### Crystals of two elements and their minimum direct gap, density and formation energy

This table covers 10 crystals of two elements. For each, it gives the minimum direct gap, density and formation energy. We calculated them with vdW-DF3-opt2 in Quantum ESPRESSO.

| crystal | minimum direct gap (eV) | density (g/cm³) | formation energy (eV/atom) |
|---|---|---|---|
| BP (wurtzite) | 2.78 | 2.964 | −0.4338 |
| H4C5 (P2_1/c) | 3.03 | 1.304 | −0.0121 |
| C5Cl4 (P2_1/c) | 2.07 | 2.131 | −0.0560 |
| GaN (wurtzite) | 1.76 | 6.029 | −0.6112 |
| Si5Sn (I-4m2) | 0.30 | 3.193 | 0.0961 |
| C5F4 (P2_1/c) | 2.92 | 2.120 | −0.7602 |
| GaN (rock salt) | 2.50 | 7.274 | −0.1433 |
| BP (zinc blende) | 3.45 | 2.964 | −0.4466 |
| C5Br4 (P2_1/c) | 1.79 | 3.368 | 0.1272 |
| GaN (zinc blende) | 1.61 | 6.028 | −0.6080 |

Knowing the formation energy of a crystal here says little about its minimum direct gap.